### Formation energy and density for a set of crystals that contain cadmium

We calculate the formation energy and density of 13 crystals that contain cadmium. We use PBE and run the calculations in VASP. The table below shows the results. The formula fixes the mean atomic mass. The calculations do not produce it.

| crystal | formation energy (eV/atom) | density (g/cm³) | mean atomic mass (u) |
|---|---|---|---|
| ZnCdSnO4 (Pmma) | -1.41 | 6.368 | 51.50 |
| MgAl4CdS8 (F-43m) | -1.07 | 3.043 | 35.79 |
| MgZnCdS3 (P3m1) | -0.93 | 3.581 | 49.71 |
| CdCoO3 (C2/c) | -0.92 | 6.315 | 43.87 |
| ZnCd3Se2S2 (Fmm2) | -0.65 | 4.941 | 78.08 |
| Mg2Zn5CdTe8 (R3m) | -0.55 | 4.963 | 94.30 |
| Cd3TeSeS (P3m1) | -0.54 | 5.216 | 95.98 |
| Cd5Te3Se2 (Cm) | -0.52 | 5.460 | 110.28 |
| Be2CdHgSe4 (P3m1) | -0.47 | 5.756 | 80.86 |
| Cd2Hg2SeS3 (Pmm2) | -0.38 | 6.060 | 100.14 |
| Cd5Te4Se (C2/m) | -0.31 | 6.847 | 115.14 |
| Cd2CuAuPb2 (F222) | 0.01 | 10.712 | 149.96 |
| MnCd2Cu (P4/mmm) | 0.18 | 8.269 | 85.83 |

The formation energy ranges from -1.41 eV/atom for ZnCdSnO4 to 0.18 eV/atom for MnCd2Cu. Crystals with a higher formation energy mostly have a higher mean atomic mass as well.

An exception is MnCd2Cu against Cd5Te3Se2: MnCd2Cu has the higher formation energy of the two (0.18 eV/atom against -0.52 eV/atom), yet its mean atomic mass of 85.83 u is lower than that of Cd5Te3Se2 (110.28 u). CdCoO3 and ZnCdSnO4 give one more counterexample. Here CdCoO3 has the higher formation energy: -0.92 eV/atom versus -1.41 eV/atom. But the mean atomic mass of CdCoO3 is 43.87 u, and that value is lower than the 51.50 u of ZnCdSnO4. The 4 crystals that contain zinc have a mean formation energy of -0.89 eV/atom. The others have a mean of -0.45 eV/atom. PBE usually gives volumes slightly larger than measured ones. So its densities come out slightly too low.